# Crystals of space group P3_121: calculated elastic constant C44, lattice parameter a, elastic constant C12 and shear modulus

Using PET-MAD-S 1.6 within UPET 0.3.1, we calculated the elastic constant C44, lattice parameter a, elastic constant C12 and shear modulus of 6 crystals of space group P3_121. The results are collected in the table.

```
crystal  C44 (GPa)   a (Å)  C12 (GPa)  shear modulus (GPa)
GeS2         21.44  5.9008      27.14                   13
S             4.06  4.6618       3.45                    5
CdTe         17.51  4.5414      27.26                   17
Te           22.65  4.6428       8.96                    8
GeO2         34.81  5.0031      22.44                   26
HgTe         11.81  4.6792       4.29                    7
```

Among the crystals considered, GeO2 has the highest elastic constant C44 (34.81 GPa), while S has the lowest (4.06 GPa). A higher shear modulus is, for the most part, accompanied by a higher elastic constant C44. One departure from the trend concerns CdTe and Te: the shear modulus of CdTe is higher (17 GPa versus 8 GPa), yet its elastic constant C44 (17.51 GPa) is lower than that of Te (22.65 GPa).